Here are 15 crystals that contain sulfur. For each I give the shear modulus, formation energy and elastic constant C11 as I calculated them at the PBE+D3(BJ) level with the unnamed code.

```json
[
  {"crystal": "Hf2CS2 (I4/mmm)", "shear modulus (GPa)": 40.3, "formation energy (eV/atom)": -0.90, "C11 (GPa)": 298},
  {"crystal": "WSeS (P-6m2)", "shear modulus (GPa)": 47.4, "formation energy (eV/atom)": -0.75, "C11 (GPa)": 228},
  {"crystal": "Ta3NbSeS7 (P3m1)", "shear modulus (GPa)": 37.5, "formation energy (eV/atom)": -1.14, "C11 (GPa)": 195},
  {"crystal": "NbMoSe2S2 (P3m1)", "shear modulus (GPa)": 30.5, "formation energy (eV/atom)": -0.92, "C11 (GPa)": 181},
  {"crystal": "Nb2W2Se7S (P3m1)", "shear modulus (GPa)": 33.1, "formation energy (eV/atom)": -0.73, "C11 (GPa)": 173},
  {"crystal": "HfMoS4 (P-6m2)", "shear modulus (GPa)": 26.1, "formation energy (eV/atom)": -1.17, "C11 (GPa)": 170},
  {"crystal": "Nb2SeS3 (P3m1)", "shear modulus (GPa)": 20.8, "formation energy (eV/atom)": -1.09, "C11 (GPa)": 170},
  {"crystal": "PtSnS4 (P-3m1)", "shear modulus (GPa)": 29.0, "formation energy (eV/atom)": -0.50, "C11 (GPa)": 165},
  {"crystal": "ReSeS (P3m1)", "shear modulus (GPa)": 35.0, "formation energy (eV/atom)": -0.26, "C11 (GPa)": 128},
  {"crystal": "Ge2Se3S (P3m1)", "shear modulus (GPa)": 20.3, "formation energy (eV/atom)": -0.19, "C11 (GPa)": 118},
  {"crystal": "Sn3Se2S4 (P-3m1)", "shear modulus (GPa)": 21.8, "formation energy (eV/atom)": -0.48, "C11 (GPa)": 117},
  {"crystal": "TaBiSe2S2 (P3m1)", "shear modulus (GPa)": 17.0, "formation energy (eV/atom)": -0.43, "C11 (GPa)": 111},
  {"crystal": "Ga3InSeS3 (P3m1)", "shear modulus (GPa)": 19.1, "formation energy (eV/atom)": -0.64, "C11 (GPa)": 94},
  {"crystal": "ScInGeS (P3m1)", "shear modulus (GPa)": 20.8, "formation energy (eV/atom)": -0.71, "C11 (GPa)": 85},
  {"crystal": "BiSbTe2S (R3m)", "shear modulus (GPa)": 23.9, "formation energy (eV/atom)": -0.23, "C11 (GPa)": 81}
]
```

WSeS comes out on top in shear modulus at 47.4 GPa, while TaBiSe2S2 sits at the bottom with 17.0 GPa. As far as I can see, elastic constant C11 and shear modulus tend to rise together here. One case that goes against this is Ge2Se3S and BiSbTe2S: Ge2Se3S has the higher elastic constant C11 of the two (118 GPa against 81 GPa), yet its shear modulus of 20.3 GPa is lower than the 23.9 GPa of BiSbTe2S. I find almost equal elastic constants C11 for Nb2W2Se7S and Nb2SeS3, 173 GPa and 170 GPa, yet the shear modulus is 33.1 GPa for one and 20.8 GPa for the other.

Keep in mind that a calculation like this does not show whether each crystal can be made, and a few exist only on paper.